Lattice parameter a and formation energy of crystals of space group Pmm2 that contain ruthenium

Calculated lattice parameter a and formation energy are tabulated for 9 crystals of space group Pmm2 that contain ruthenium. Calculations were done with PET-OMAD-S in UPET.

| crystal | a (Å) | formation energy (eV/atom) |
|---|---|---|
| TiTaNbRu3 | 3.07 | −0.4107 |
| TiRuMo2CN | 4.19 | −0.3868 |
| TiNbAl4CuRu | 3.60 | −0.3138 |
| PtRuW2 | 2.76 | −0.1273 |
| Al8CuRuMo2 | 2.78 | −0.1098 |
| IrRu3 | 2.70 | −0.0309 |
| PtRu3 | 2.71 | 0.0587 |
| Pt3Ru5 | 2.71 | 0.0618 |
| AgIrRu2 | 2.71 | 0.4100 |

A tendency is seen: as the lattice parameter a rises, the formation energy mostly falls. Compare Pt3Ru5 (lattice parameter a 2.71 Å, formation energy 0.0618 eV/atom) with IrRu3 (lattice parameter a 2.70 Å, formation energy −0.0309 eV/atom). Pt3Ru5 has the larger lattice parameter a, yet the higher formation energy. With almost equal lattice parameter a, 2.76 Å for PtRuW2 and 2.71 Å for AgIrRu2, the two still differ clearly in formation energy (−0.1273 eV/atom and 0.4100 eV/atom).